## Table of Young's modulus, longitudinal speed of sound and Debye temperature for crystals of space group Fm-3m

This table holds calculated Young's modulus, longitudinal speed of sound and Debye temperature for 9 crystals of space group Fm-3m, obtained with PBEsol in VASP.

| crystal | Young's modulus (GPa) | longitudinal speed of sound (km/s) | elastic Debye temperature (K) |
|---|---|---|---|
| CsRbSb2O6 | 239.1 | 6.219 | 528.9 |
| Ba2ZrTaO6 | 237.9 | 6.324 | 481.9 |
| ZrV3 | 73.1 | 5.302 | 267.4 |
| Ba6AsPN2 | 68.3 | 3.905 | 242.6 |
| Cs2TeBr6 | 16.3 | 2.114 | 120.2 |
| Cs2TeCl6 | 15.7 | 2.336 | 138.7 |
| Cs2TeI6 | 15.4 | 2.003 | 104.4 |
| Cs2PtH6 | 14.9 | 2.208 | 139.4 |
| SrLi3 | 4.8 | 3.166 | 114.8 |

For longitudinal speed of sound, the extremes were Ba2ZrTaO6 at 6.324 km/s and Cs2TeI6 at 2.003 km/s. On the whole, the Debye temperature rose with the longitudinal speed of sound, though not in every case. One exception was SrLi3: its longitudinal speed of sound was higher than that of Cs2PtH6 (3.166 km/s against 2.208 km/s), yet its Debye temperature was lower (114.8 K against 139.4 K). For Cs2TeCl6 2.336 km/s, Cs2TeBr6 2.114 km/s, Cs2TeI6 2.003 km/s, the longitudinal speed of sound went down with each step down the group. Across the table, the 3 crystals that contain tellurium had a mean longitudinal speed of sound of 2.151 km/s, and the others one of 4.521 km/s.